### Table of density of states near the Fermi level and Fermi velocity for crystals of the CsCl type

9 crystals of the CsCl type were calculated with WC in FLEUR MaX-R8.1. The table gives their density of states near the Fermi level and Fermi velocity. The crystal structures had been relaxed with PBE before these calculations. The mean atomic mass is derived from the composition alone, not from the calculations.

| crystal | DOS within 0.2 eV of the Fermi level (states/eV per atom) | mean atomic mass (u) | mean Fermi velocity (×10⁵ m/s) |
|---|---|---|---|
| FeNi | 1.6 | 57.3 | 2.648 |
| FePd | 1.5 | 81.1 | 2.782 |
| YZn | 1.2 | 77.1 | 2.977 |
| FePt | 1.4 | 125.5 | 3.118 |
| AuPt | 0.8 | 196.0 | 4.278 |
| VMn | 0.4 | 52.9 | 4.856 |
| VW | 0.8 | 117.4 | 5.835 |
| LiMg | 0.4 | 15.6 | 9.219 |
| MgAu | 0.3 | 110.6 | 13.348 |

MgAu has the highest Fermi velocity in the table, 13.348 ×10⁵ m/s, and FeNi the lowest, 2.648 ×10⁵ m/s. Crystals with a higher Fermi velocity mostly have a lower density of states near the Fermi level. FePt and YZn go against this: FePt has the higher Fermi velocity (3.118 ×10⁵ m/s against 2.977 ×10⁵ m/s), yet its density of states near the Fermi level is higher, 1.4 states/eV per atom against 1.2 states/eV per atom. Down one group, with only one element changed, the Fermi velocity rises at each step: FeNi 2.648 ×10⁵ m/s, FePd 2.782 ×10⁵ m/s, FePt 3.118 ×10⁵ m/s. Mean Fermi velocity: 2.849 ×10⁵ m/s for the 3 entries that contain iron, 6.752 ×10⁵ m/s for the rest.